## Crystals that contain gold compared by mean nearest-neighbour distance and density

For 10 crystals that contain gold, the mean nearest-neighbour distance and density were calculated in CP2K at the PBE+D3 level and are listed below. The mean atomic mass is not a calculated result. It follows directly from the formula.

```
crystal	structure	mean nearest-neighbour distance (Å)	density (g/cm³)	mean atomic mass (u)
AlAuO2	R-3m	2.11	9.6	64
SrAu2O4	I4_1/a	2.12	8.9	78
Zn2Au	antifluorite	2.61	10.0	109
Au4C3	R-3m	2.11	13.4	118
AuBr	zinc blende	2.66	7.9	138
NaAu2	P6/mmm	2.77	12.4	139
KAu2	P6/mmm	2.95	8.9	144
AuI	P4_2/ncm	2.68	8.4	162
CsAu2	P6/mmm	3.07	8.7	176
Au5Bi	R32	2.85	16.9	199
```

By and large, mean nearest-neighbour distance increases along with mean atomic mass across these crystals. Compare Au4C3 with SrAu2O4. The mean atomic mass of Au4C3 is higher (118 u against 78 u), yet its mean nearest-neighbour distance (2.11 Å) is smaller than that of SrAu2O4 (2.12 Å).